Below are 12 crystals of space group Fm-3m. Their mean nearest-neighbour distance, Debye temperature, density and elastic constant C11 come from LDA calculations carried out in SIESTA.

```
crystal    mean nearest-neighbour distance (Å)  elastic Debye temperature (K)  density (g/cm³)  C11 (GPa)
Sr2CaMoO6                                2.121                         474.58              5.0        306
KBa2BrO6                                 2.089                         404.03              5.7        209
Sr2VAlO6                                 2.026                         735.57              5.5        343
K2InAgCl6                                2.714                         176.77              3.3         72
Li3In                                    2.797                         318.09              3.3         44
Ba2CaMoO6                                2.145                         492.97              6.0        276
Ba2NaBrO6                                2.064                         462.06              6.0        192
Cs2CdPbF6                                2.410                         242.18              6.1        133
Cs2CdPbI6                                3.178                         128.73              5.3         50
Ba2LiBrO6                                2.057                         455.88              6.1        160
TiSnPb2O6                                2.118                         392.57              9.0        329
Ba2TiSnO6                                2.144                         572.53              6.8        326
```

A higher Debye temperature tends to go with a higher elastic constant C11 in this table. Ba2CaMoO6 and TiSnPb2O6 go against this tendency: Ba2CaMoO6 has the higher Debye temperature (492.97 K against 392.57 K), yet its elastic constant C11, 276 GPa, is lower than that of TiSnPb2O6, 329 GPa. Of all entries, Sr2VAlO6 has the highest Debye temperature (735.57 K) and Cs2CdPbI6 has the lowest (128.73 K).

Some of the crystals here exist only on paper. Calculations of this type do not decide whether they can be made.